## Calculated volumes per atom of crystals of space group P-6m2 that contain antimony

The table lists the volumes per atom of 19 crystals of space group P-6m2 that contain antimony, calculated with PBE in the unnamed plane-wave code. Unlike the other columns, the mean atomic mass was derived from the chemical formula rather than from the calculations.

| crystal | mean atomic mass (u) | volume per atom (Å³) |
|---|---|---|
| Cu6GeSb | 71.96 | 15.1 |
| Al3B2Sb | 37.39 | 16.5 |
| Zr2SbH | 76.30 | 17.7 |
| Sc3B2Sb | 46.37 | 21.1 |
| AlGeSbH2 | 44.68 | 22.1 |
| ScSbS3 | 52.58 | 23.3 |
| SrMgTa3Sb | 129.42 | 23.3 |
| ScInSbP3 | 62.41 | 24.0 |
| Sb2Te2O3 | 78.10 | 24.8 |
| ScSbSe3 | 80.73 | 25.2 |
| AlIn3Sb2N2 | 80.37 | 26.7 |
| Ag3Sb2 | 113.43 | 28.2 |
| Ge2Sb2Se | 93.55 | 28.7 |
| Sb2Te4O | 109.99 | 30.2 |
| GaSb3 | 108.75 | 30.9 |
| SbSeBr3 | 88.09 | 31.9 |
| Sb | 121.76 | 34.0 |
| GaRe2Sb3 | 134.57 | 37.8 |
| GaSbTeSe2 | 95.41 | 47.7 |

Among these crystals, the volume per atom reached its maximum of 47.7 Å³ for GaSbTeSe2 and its minimum of 15.1 Å³ for Cu6GeSb. A tendency was seen for the mean atomic mass to be higher in crystals with a larger volume per atom. The trend was broken by SbSeBr3 and SrMgTa3Sb: although the volume per atom was larger for SbSeBr3 (31.9 Å³) than for SrMgTa3Sb (23.3 Å³), the mean atomic mass of SbSeBr3 was lower, at 88.09 u against 129.42 u. The mean volume per atom was 38.8 Å³ among the 3 crystals that contain gallium and 24.6 Å³ among those that did not.